# Young's modulus, elastic constant C33 and mean nearest-neighbour distance in a set of crystals of space group P-6m2

For this part of the report we calculated the Young's modulus, elastic constant C33 and mean nearest-neighbour distance of 6 crystals of space group P-6m2 using PBE+D3 in CP2K, and the results are collected in the table.

```
crystal    Young's modulus (GPa)  C33 (GPa)  mean nearest-neighbour distance (Å)
AlBAsN                    107.11         27                                 1.88
AlBSbN                     79.31         31                                 2.01
Ga2SeS                     57.25         55                                 2.42
In2SeS                     38.64         42                                 2.61
Ba2Ag2AsP                  76.07         67                                 2.91
Ba2Ag2BiP                  54.64         51                                 3.01
```

Of all the crystals in the table, AlBAsN has the highest Young's modulus (107.11 GPa) and In2SeS the lowest (38.64 GPa). Crystals with a larger mean nearest-neighbour distance mostly have a lower Young's modulus. This does not hold for Ba2Ag2AsP and Ga2SeS, though: the mean nearest-neighbour distance of Ba2Ag2AsP is larger (2.91 Å compared with 2.42 Å), yet its Young's modulus is higher than that of Ga2SeS (76.07 GPa compared with 57.25 GPa).

These results do not tell us if all the crystals can be made in practice. Some of them have only been described on paper.